Below, 9 crystals with the zinc-blende structure are listed together with their shear modulus and volume per atom, which were obtained from PBE+D3 calculations in GPAW.

```
crystal  shear modulus (GPa)  volume per atom (Å³)
CdSe                   14.08                 28.38
ZnSe                   28.41                 22.63
SiC                   188.21                 10.46
HgSe                   11.37                 29.38
LiBr                    6.56                 24.33
GaAs                   40.59                 23.49
InN                    51.81                 15.74
GaP                    49.35                 20.93
CuBr                   11.03                 22.48
```

The shear modulus ranges from 6.56 GPa for LiBr to 188.21 GPa for SiC. A tendency is seen for the shear modulus to fall as the volume per atom rises: a larger volume per atom mostly goes with a lower shear modulus. This tendency is not followed by CdSe and CuBr. Although CdSe has the larger volume per atom (28.38 Å³, compared with 22.48 Å³ for CuBr), its shear modulus of 14.08 GPa is higher than the 11.03 GPa of CuBr. The shear modulus is seen to fall at every step of the series ZnSe 28.41 GPa, CdSe 14.08 GPa, HgSe 11.37 GPa, in which a single element is replaced by the next one down its group.